# Comparison of density of states near the Fermi level and work function across films that contain carbon

For 12 films that contain carbon, we calculated the density of states near the Fermi level and work function with PBE in CP2K, and the results are collected below. Structures were not relaxed in these runs but taken from a prior relaxation with PBEsol.

\begin{tabular}{lrrrr}
\hline
crystal & crystal structure & film & DOS within 0.2 eV of the Fermi level (states/eV per atom) & work function (eV) \\
\hline
HfTa2C3(10-10) & P-3m1 & 8.3 Å & 0.3 & 4.60 \\
WSiC2(11-20) & P3m1 & 4.6 Å & 0.4 & 4.45 \\
Nb2CN(10-10) & R-3m & 5.4 Å & 0.5 & 4.29 \\
TiTaWC3(11-20) & P3m1 & 9.2 Å & 0.4 & 4.17 \\
Hf2CO(10-10) & R-3m & 4.7 Å & 0.4 & 3.87 \\
ZrNb3C4(11-20) & R-3m & 6.4 Å & 0.4 & 3.85 \\
NbC(11-20) & P6\_3/mmc & 7.8 Å & 0.4 & 3.80 \\
HfC(110) & rock salt & 4.9 Å & 0.5 & 3.67 \\
TaVC(11-20) & P3m1 & 7.5 Å & 0.8 & 3.52 \\
Ti4C3N(11-20) & R-3m & 6.0 Å & 0.5 & 3.38 \\
ZrWC(11-20) & P3m1 & 7.8 Å & 0.7 & 3.29 \\
Ti2BC(100) & P2\_1/m & 4.4 Å & 0.5 & 3.17 \\
\hline
\end{tabular}

Broadly speaking, crystals whose work function is larger mostly have a lower density of states near the Fermi level. One exception is Nb2CN(10-10) against NbC(11-20): Nb2CN(10-10) has the larger work function (4.29 eV against 3.80 eV), yet its density of states near the Fermi level is higher, at 0.5 states/eV per atom compared with 0.4 states/eV per atom. HfTa2C3(10-10) has the largest work function in the table, at 4.60 eV, while Ti2BC(100) has the smallest work function, at 3.17 eV.